This section reports calculated mean nearest-neighbour distance, density of states near the Fermi level and layer spacing for 15 sheets that contain molybdenum. All values were obtained with rev-vdW-DF2 as implemented in VASP 6.6.1.

```
crystal         form  mean nearest-neighbour distance (Å)  DOS within 0.2 eV of the Fermi level (states/eV per atom)  layer spacing (Å)
ZrMoTe2Se2  2 layers                               2.6683                                                       0.53             7.1444
VMoS4       2 layers                               2.3607                                                       0.55             5.9995
ReWMo2S8    2 layers                               2.4073                                                       0.51             6.1531
WMoTe4      2 layers                               2.7309                                                       0.21             7.0384
MoTe2       2 layers                               2.7298                                                       0.27             7.0602
CoMoSe2S2   2 layers                               2.3367                                                       0.75             6.0155
ReMoSe4     2 layers                               2.5217                                                       0.44             6.5670
NbMoSe4     2 layers                               2.5584                                                       0.67             6.3455
MoSn2S6     2 layers                               2.4670                                                       0.26             5.7060
VMoTe4      2 layers                               2.6879                                                       0.67             6.8674
MoBiN3      2 layers                               1.9697                                                       0.42             4.9642
MoPI        3 layers                               2.5649                                                       0.41             6.3175
VWMoS6      2 layers                               2.3777                                                       0.43             5.9858
TaMoSe2S2   3 layers                               2.4753                                                       0.57             6.2740
ReMo2Se3S3  2 layers                               2.4426                                                       0.62             6.3318
```

As a rule, the crystals whose mean nearest-neighbour distance is larger are also those whose layer spacing is larger. The tendency is not without exceptions. Not every pair follows the trend, however. MoSn2S6 has a larger mean nearest-neighbour distance than CoMoSe2S2, with 2.4670 Å compared with 2.3367 Å, but its layer spacing of 5.7060 Å is smaller than the 6.0155 Å of CoMoSe2S2.